This table holds calculated band gap and effective hole mass for 6 crystals that contain iodine. The method was LAK, run in VASP. The structures used here come from an earlier relaxation with PBE. The mean atomic mass is not a calculated result. It follows from the formula.

| crystal | structure | mean atomic mass (u) | band gap (eV) | hole mass (mₑ) |
|---|---|---|---|---|
| Rb2Sr2I3Cl3 | Pmmm | 83.3 | 3.99 | 2.132 |
| Li12IBr2Cl9 | C2/m | 28.7 | 5.46 | 0.873 |
| Li12I2BrCl9 | C2/m | 30.7 | 4.77 | 0.729 |
| In2Tl2IBr2Cl | P4mm | 120.1 | 2.08 | 0.481 |
| CsSnI2Cl | Pmmm | 108.2 | 2.10 | 0.415 |
| CsKSn2I6 | P4/mmm | 117.1 | 0.67 | 0.061 |

The effective hole mass is largest for Rb2Sr2I3Cl3 and smallest for CsKSn2I6. The values are 2.132 mₑ and 0.061 mₑ. Where the band gap is larger, the effective hole mass is mostly larger too. Li12IBr2Cl9 and Rb2Sr2I3Cl3 break the tendency. With 5.46 eV, the band gap of Li12IBr2Cl9 is larger than the 3.99 eV of Rb2Sr2I3Cl3. Its effective hole mass, 0.873 mₑ, is smaller than the 2.132 mₑ of Rb2Sr2I3Cl3.